## Calculated minimum optical phonon frequency, volume per atom and maximum zone-centre phonon frequency without LO shift for crystals that contain sulfur

What you see in the table are the minimum optical phonon frequency, volume per atom and maximum zone-centre phonon frequency without LO shift of 13 crystals that contain sulfur, calculated with PET-OMAD-S using UPET 0.3.1.

```
crystal	structure	min. optical phonon at Γ (cm⁻¹)	volume per atom (Å³)	max. phonon at Γ, no LO shift (cm⁻¹)
Nb4PC2S	P-6m2	99.95	13.371	612.9
TaNbW2S8	Cmmm	50.45	18.848	512.5
Ga2TeS	R-3m	79.03	20.960	157.2
Ge2SnS3	Cm	71.69	21.138	231.2
CuAgHgPbS4	I-4	35.96	23.079	283.9
InSbS2	R-3m	57.71	23.639	222.6
Zn6Te3Se2S	P3m1	26.87	24.633	304.0
Mg3CdTeS3	P3m1	32.17	25.476	362.4
Na2HgSnSe3S	Cm	44.66	26.710	306.6
In4Te2SeS	Fmm2	-27.67	28.280	291.0
KInS2	I-42d	58.09	28.414	336.4
WSiS5	I4mm	-137.34	28.801	500.3
Pb4Te2SeS	Cm	13.52	29.629	177.9
```

If you scan the volume per atom column, the top value belongs to Pb4Te2SeS with 29.629 Å³ and the bottom value to Nb4PC2S with 13.371 Å³. The volume per atom and the minimum optical phonon frequency mostly pull in opposite directions here. Where the volume per atom is larger, the minimum optical phonon frequency is usually lower. Not every pair fits. For KInS2 the volume per atom is 28.414 Å³ and for CuAgHgPbS4 it is 23.079 Å³, so KInS2 is ahead there. Its minimum optical phonon frequency, however, is higher: 58.09 cm⁻¹ for KInS2, 35.96 cm⁻¹ for CuAgHgPbS4. If we split the table, the 4 crystals that contain selenium average 27.313 Å³ in volume per atom, and the others average 22.636 Å³. One thing to watch for in this table: a negative frequency is how the code reports an imaginary one. If you see it, the structure isn't stable in this form. These results say nothing about whether every crystal here can be made. Some are known only on paper.